**Calculated electron affinity, ionisation energy, layer spacing and band gap for sheets that contain platinum**

Listed here are 10 sheets that contain platinum with their electron affinity, ionisation energy, layer spacing and band gap, as calculated with r2SCAN+D3(BJ) in VASP.

| crystal | form | electron affinity (eV) | ionisation energy (eV) | layer spacing (Å) | band gap (eV) |
|---|---|---|---|---|---|
| PtO2 | 3 layers | 5.53 | 7.257 | 4.12 | 1.725 |
| ZrPtSn2Se8 | 2 layers | 5.43 | 6.095 | 6.22 | 0.664 |
| Zr2PtSnS8 | 2 layers | 5.38 | 6.766 | 5.81 | 1.390 |
| PdPt3S8 | 2 layers | 5.34 | 6.194 | 5.52 | 0.852 |
| HfPtS4 | 2 layers | 5.28 | 6.445 | 5.80 | 1.165 |
| PtSeS | 4 layers | 5.22 | 5.762 | 5.36 | 0.544 |
| PtSnS4 | 2 layers | 5.06 | 6.321 | 5.69 | 1.259 |
| PtSn2S6 | 2 layers | 4.87 | 6.589 | 5.78 | 1.715 |
| PtSe2 | 3 layers | 4.73 | 5.113 | 5.33 | 0.384 |
| Pt2SnSe4S2 | 2 layers | 4.54 | 6.015 | 5.92 | 1.479 |

I find the largest band gap for PtO2 and the smallest for PtSe2, at 1.725 eV and 0.384 eV respectively. On the whole, the ionisation energy is higher where the band gap is larger. The tendency does not hold for Pt2SnSe4S2 and HfPtS4: with 1.479 eV the band gap of Pt2SnSe4S2 is larger than the 1.165 eV of HfPtS4, while the ionisation energy of Pt2SnSe4S2, 6.015 eV, is lower than that of HfPtS4, 6.445 eV.